Using tblite at the GFN1-xTB level, we calculated the shear modulus, Poisson's ratio and minimum optical phonon frequency of 12 crystals of three elements. The results are tabulated below.

| crystal | shear modulus (GPa) | Poisson's ratio | min. optical phonon at Γ (cm⁻¹) |
|---|---|---|---|
| SiGe3Sn2 (P3m1) | 17.99 | 0.372 | 20 |
| TaSi5Ge6 (C2) | 23.36 | 0.362 | 50 |
| SiGe4Sn (P3m1) | 28.26 | 0.316 | 36 |
| AlInP2 (P3m1) | 29.06 | 0.315 | 54 |
| Al4SbP3 (Amm2) | 32.17 | 0.304 | 28 |
| Al4AsP3 (Pmm2) | 35.88 | 0.280 | 80 |
| HfSi3C4 (P3m1) | 38.48 | 0.390 | 64 |
| Ga4SnO8 (C2/m) | 41.23 | 0.331 | 76 |
| LiHgC12 (P6/mmm) | 63.58 | 0.253 | 12 |
| V3CN2 (C2/m) | 92.02 | 0.291 | 92 |
| B5P4N (Cm) | 141.92 | 0.192 | 189 |
| B2PN (Pmn2_1) | 187.83 | 0.179 | 209 |

At 187.83 GPa, the shear modulus of B2PN is the highest in the set. At the other end, SiGe3Sn2 has a shear modulus of 17.99 GPa. There is a broad tendency for a higher shear modulus to go with a lower Poisson's ratio.

HfSi3C4 and SiGe4Sn go against this tendency. HfSi3C4 has the higher shear modulus (38.48 GPa against 28.26 GPa), yet its Poisson's ratio is higher (0.390 against 0.316). Another such case is Ga4SnO8. Its shear modulus is higher than that of Al4SbP3 (41.23 GPa and 32.17 GPa respectively), yet its Poisson's ratio is higher (0.331 as opposed to 0.304). The 3 crystals that contain nitrogen have a mean shear modulus of 140.59 GPa, compared with 34.45 GPa for the rest.